Minimum optical phonon frequency and product of resistivity and mean free path of crystals of space group I4/mcm

The table lists minimum optical phonon frequency and product of resistivity and mean free path for 10 crystals of space group I4/mcm. All values were calculated at the PBEsol level with VASP.

\begin{tabular}{lrr}
\hline
crystal & min. optical phonon at Γ (cm⁻¹) & resistivity × mean free path (×10⁻¹⁶ Ω m²) \\
\hline
Hf2Ge & 94.69 & 17.6 \\
CoSn2 & 104.48 & 13.8 \\
Ta2Co & 100.31 & 12.4 \\
Zr2Ga & 84.28 & 12.0 \\
Zr2Ni & 125.51 & 11.5 \\
In2Ir & 65.82 & 10.0 \\
In2Co & 43.74 & 9.7 \\
In2Rh & 72.72 & 9.4 \\
In2Ag & 52.19 & 9.3 \\
In2Cu & 72.77 & 8.2 \\
\hline
\end{tabular}

Crystals with a larger product of resistivity and mean free path tend to have a higher minimum optical phonon frequency. Hf2Ge and Zr2Ni do not follow this tendency. The product of resistivity and mean free path of Hf2Ge is larger (17.6 ×10⁻¹⁶ Ω m² vs. 11.5 ×10⁻¹⁶ Ω m²), yet its minimum optical phonon frequency is lower than that of Zr2Ni (94.69 cm⁻¹ vs. 125.51 cm⁻¹). The 5 crystals that contain indium have a mean minimum optical phonon frequency of 61.45 cm⁻¹. For the others, the mean is 101.85 cm⁻¹. The highest minimum optical phonon frequency in the table is that of Zr2Ni (125.51 cm⁻¹), the lowest that of In2Co (43.74 cm⁻¹). Minimum optical phonon frequency neither rises nor falls consistently down the group in the series In2Co 43.74 cm⁻¹, In2Rh 72.72 cm⁻¹, In2Ir 65.82 cm⁻¹.